The band gap and effective hole mass shown here for 8 crystals that contain hafnium were obtained by calculation, with TASK as the method and GPAW 26.7.0 as the program. Before these calculations, the structures had been relaxed with a different method, r2SCAN. Unlike the other columns, the mean atomic mass needs no calculation beyond the chemical formula.

<table>
<tr><th>crystal</th><th>structure</th><th>band gap (eV)</th><th>hole mass (mₑ)</th><th>mean atomic mass (u)</th></tr>
<tr><td>HfSiO4</td><td>P2_1/c</td><td>4.6</td><td>1.538</td><td>45</td></tr>
<tr><td>HfTiSi2S8</td><td>I-4m2</td><td>1.3</td><td>0.967</td><td>45</td></tr>
<tr><td>Zr2HfSiO8</td><td>Immm</td><td>4.0</td><td>1.926</td><td>43</td></tr>
<tr><td>HfGeO4</td><td>Cmmm</td><td>3.0</td><td>1.887</td><td>53</td></tr>
<tr><td>HfTiPt2S8</td><td>C2/m</td><td>0.7</td><td>0.631</td><td>73</td></tr>
<tr><td>HfRuTe</td><td>half-Heusler</td><td>0.9</td><td>0.315</td><td>136</td></tr>
<tr><td>HfZnN2</td><td>R-3m</td><td>2.4</td><td>0.577</td><td>68</td></tr>
<tr><td>Ba2HfTiO6</td><td>Fm-3m</td><td>3.3</td><td>1.178</td><td>60</td></tr>
</table>

The largest effective hole mass in the table belongs to Zr2HfSiO8, at 1.926 mₑ, and the smallest to HfRuTe, at 0.315 mₑ. There is an inverse tendency here: a larger effective hole mass usually comes with a lower mean atomic mass. The tendency does not always hold. For HfGeO4 the effective hole mass is 1.887 mₑ, for HfTiSi2S8 it is 0.967 mₑ. The mean atomic mass of HfGeO4 is 53 u, which is higher than the 45 u of HfTiSi2S8. Grouping by whether they contain oxygen, we find a mean effective hole mass of 1.632 mₑ for the 4 that do and 0.622 mₑ for those that do not.